## Computed formation energy and mean nearest-neighbour distance for a set of crystals of three elements

The following table contains calculated values of formation energy and mean nearest-neighbour distance for 17 crystals of three elements. The calculations were carried out in VASP with PBE+D3(BJ). The mean atomic mass in the table is not a result of the calculations. It follows directly from the formula.

| crystal | structure | mean atomic mass (u) | formation energy (eV/atom) | mean nearest-neighbour distance (Å) |
|---|---|---|---|---|
| Mo2SeS3 | Pmc2_1 | 61.18 | -0.92 | 2.4184 |
| BiSb3Te6 | Pm | 133.99 | -0.15 | 3.0301 |
| Sn3Se5S | R3 | 87.01 | -0.39 | 2.6711 |
| Mg2AsTe2 | P6_3/mmc | 75.75 | -0.29 | 2.8122 |
| WMoS4 | P2_1/m | 68.01 | -0.79 | 2.4090 |
| Sc2TeSe | P3m1 | 74.12 | -1.27 | 2.7464 |
| Sn2SeS3 | P2/m | 68.76 | -0.48 | 2.6090 |
| AlB5P6 | Amm2 | 22.24 | 0.15 | 1.8815 |
| Ta4Se7S | P3m1 | 109.05 | -0.85 | 2.5734 |
| Pt3Se4S2 | P-3m1 | 107.25 | -0.39 | 2.4757 |
| Ga3PN2 | Amm2 | 44.69 | 0.04 | 2.0215 |
| Pt3Te2Se4 | P-3m1 | 128.48 | -0.36 | 2.5821 |
| ZnGeO3 | R3m | 37.20 | -1.31 | 1.9319 |
| AlInTe3 | Cm | 104.92 | -0.27 | 2.7724 |
| AlP5N6 | P-6m2 | 22.16 | 0.30 | 1.8233 |
| Zr3HfSe8 | Pmm2 | 90.33 | -1.20 | 2.5958 |
| Re2TeS3 | P3m1 | 99.37 | -0.24 | 2.4453 |

A larger mean nearest-neighbour distance mostly goes with a higher mean atomic mass in this table, but not in every case. Not all crystals follow the trend, as Mg2AsTe2 and Ta4Se7S show. The mean nearest-neighbour distance is larger for Mg2AsTe2 (2.8122 Å versus 2.5734 Å), but the mean atomic mass of Mg2AsTe2, 75.75 u, is lower than that of Ta4Se7S, 109.05 u.

A second case of this kind is given by Sc2TeSe and Pt3Se4S2. The mean nearest-neighbour distance is 2.7464 Å for Sc2TeSe and 2.4757 Å for Pt3Se4S2, so it is larger for Sc2TeSe. The mean atomic mass, however, is 74.12 u for Sc2TeSe and 107.25 u for Pt3Se4S2, which means that it is lower for Sc2TeSe. If Sn2SeS3 is compared with Pt3Te2Se4, almost equal values of mean nearest-neighbour distance are found, 2.6090 Å and 2.5821 Å. The mean atomic mass is clearly different, though: 68.76 u and 128.48 u.